# Crystals of space group Pmmn: computed formation energy and volume per atom

We calculated the formation energy and volume per atom of 19 crystals of space group Pmmn. The method was PBE+U, and the program was VASP 6.6.1. The results are in the table. The mean atomic mass in the table followed directly from each formula.

<table>
<tr><th>crystal</th><th>formation energy (eV/atom)</th><th>volume per atom (Å³)</th><th>mean atomic mass (u)</th></tr>
<tr><td>MgCrNiO4</td><td>-2.03</td><td>10.6</td><td>28</td></tr>
<tr><td>Na2LiCr4O8</td><td>-2.23</td><td>11.1</td><td>26</td></tr>
<tr><td>NaLiMn4O8</td><td>-1.99</td><td>12.1</td><td>27</td></tr>
<tr><td>CaVNiO4</td><td>-2.41</td><td>12.2</td><td>31</td></tr>
<tr><td>GdNi8P5</td><td>-0.65</td><td>12.5</td><td>56</td></tr>
<tr><td>KMnCoO4</td><td>-1.79</td><td>13.0</td><td>31</td></tr>
<tr><td>CaCo2O3</td><td>-1.86</td><td>13.2</td><td>34</td></tr>
<tr><td>SrMnCrO4</td><td>-2.52</td><td>13.3</td><td>37</td></tr>
<tr><td>NaNbV2O8</td><td>-2.53</td><td>13.4</td><td>29</td></tr>
<tr><td>SrNi2O3</td><td>-1.64</td><td>14.1</td><td>42</td></tr>
<tr><td>SrV3O7</td><td>-2.71</td><td>14.7</td><td>32</td></tr>
<tr><td>RbKCr2F8</td><td>-3.10</td><td>15.4</td><td>32</td></tr>
<tr><td>KNb2VO8</td><td>-2.77</td><td>15.7</td><td>34</td></tr>
<tr><td>Na5GdO4</td><td>-2.05</td><td>16.9</td><td>34</td></tr>
<tr><td>NdEuSi9</td><td>-0.15</td><td>19.5</td><td>50</td></tr>
<tr><td>Li2Gd2SiGe</td><td>-0.56</td><td>20.5</td><td>72</td></tr>
<tr><td>Gd3Pd6Sb5</td><td>-0.83</td><td>21.5</td><td>123</td></tr>
<tr><td>Rb4NaFeO4</td><td>-1.44</td><td>22.9</td><td>48</td></tr>
<tr><td>EuIn3AuHg2</td><td>-0.33</td><td>26.0</td><td>156</td></tr>
</table>

- Of all the crystals, NdEuSi9 reached the highest formation energy: -0.15 eV/atom. RbKCr2F8 had the lowest formation energy: -3.10 eV/atom.
- A higher mean atomic mass generally went with a higher formation energy. This was a tendency, not a strict rule.
- The tendency failed for KNb2VO8 and NaLiMn4O8. KNb2VO8 had a higher mean atomic mass (34 u against 27 u). But its formation energy of -2.77 eV/atom was lower than the -1.99 eV/atom of NaLiMn4O8.
- SrMnCrO4 and KMnCoO4 also broke the trend. The mean atomic mass of SrMnCrO4 was 37 u, and that of KMnCoO4 was 31 u. So SrMnCrO4 had the higher mean atomic mass. Even so, its formation energy of -2.52 eV/atom was lower than the -1.79 eV/atom of KMnCoO4.
- The mean formation energy was -2.15 eV/atom for the 13 crystals that contain oxygen. It was -0.94 eV/atom for all other crystals.

Whether each crystal can be made was not settled by these calculations. Some are paper crystals only.